**Table of mean nearest-neighbour distance and band gap for crystals of space group P-3m1 that contain oxygen**

All entries in the table come from HISS calculations in the unnamed code and give the mean nearest-neighbour distance and band gap of 7 crystals of space group P-3m1 that contain oxygen.

| crystal | mean nearest-neighbour distance (Å) | band gap (eV) |
|---|---|---|
| Ti3NO2 | 2.09 | 0.00 |
| Ti3AsO2 | 2.20 | 0.00 |
| Ti3SbO2 | 2.24 | 0.00 |
| Ti3PO2 | 2.19 | 0.00 |
| La2O3 | 2.43 | 5.93 |
| Gd2O3 | 2.31 | 6.07 |
| Y2O3 | 2.26 | 6.56 |

The largest mean nearest-neighbour distance in the table belongs to La2O3 (2.43 Å), the smallest mean nearest-neighbour distance to Ti3NO2 (2.09 Å). In most cases, the larger the mean nearest-neighbour distance, the larger the band gap.

La2O3 runs against this trend: its mean nearest-neighbour distance is larger than that of Y2O3 (2.43 Å against 2.26 Å), yet its band gap is smaller (5.93 eV against 6.56 eV). In the series Ti3NO2 2.09 Å, Ti3PO2 2.19 Å, Ti3AsO2 2.20 Å, Ti3SbO2 2.24 Å, one element moves down its group, and the mean nearest-neighbour distance increases with every step.